For 16 crystals that contain niobium, the table gives the mean nearest-neighbour distance and formation energy as LDA calculations in SIESTA 5.4.2 yield them.

| crystal | structure | mean nearest-neighbour distance (Å) | formation energy (eV/atom) |
|---|---|---|---|
| Ti2NbVO8 | C2/m | 1.9439 | −3.23 |
| NbPbO3 | cubic perovskite | 2.1753 | −2.43 |
| TaNbAg2O6 | R3 | 2.0265 | −2.36 |
| Hf2Ti2NbN5 | R3m | 2.1587 | −2.25 |
| TiNb4CN4 | C2/m | 2.1385 | −1.63 |
| Ta3NbS8 | Imm2 | 2.4397 | −1.42 |
| NbWS4 | Cm | 2.4044 | −1.23 |
| NbMoS4 | C2/m | 2.4062 | −1.23 |
| TaNbPdS6 | Cm | 2.3859 | −1.07 |
| Nb2Se3S | P3m1 | 2.5444 | −1.00 |
| TaNb3Se8 | P2/m | 2.5501 | −0.70 |
| NbVPC | R3m | 2.1891 | −0.68 |
| TaNbW2TeSe7 | Cm | 2.5600 | −0.64 |
| Nb6AlSb | Pm-3 | 2.6100 | −0.23 |
| NbBiTe4 | Pmn2_1 | 2.8154 | −0.19 |
| TiNbMo2 | C2/m | 2.6856 | −0.09 |

- Crystals with a larger mean nearest-neighbour distance tend to have a higher formation energy as well.
- Ta3NbS8 and NbVPC run against this trend: Ta3NbS8 has the larger mean nearest-neighbour distance (2.4397 Å against 2.1891 Å), yet its formation energy is lower, −1.42 eV/atom against −0.68 eV/atom.
- We also find the reverse behaviour for NbPbO3 and TiNb4CN4: the mean nearest-neighbour distance of NbPbO3 (2.1753 Å) is larger than that of TiNb4CN4 (2.1385 Å), but the formation energy of NbPbO3 (−2.43 eV/atom) is lower than that of TiNb4CN4 (−1.63 eV/atom).
- Averaged over the 3 crystals that contain oxygen, the formation energy comes to −2.67 eV/atom, compared with −0.95 eV/atom for the rest.
- Ti2NbVO8 has the lowest formation energy of the set and TiNbMo2 the highest, with −3.23 eV/atom and −0.09 eV/atom.
- With almost equal mean nearest-neighbour distance (2.1753 Å for NbPbO3, 2.1891 Å for NbVPC), the two crystals still reach quite different values of formation energy, −2.43 eV/atom and −0.68 eV/atom.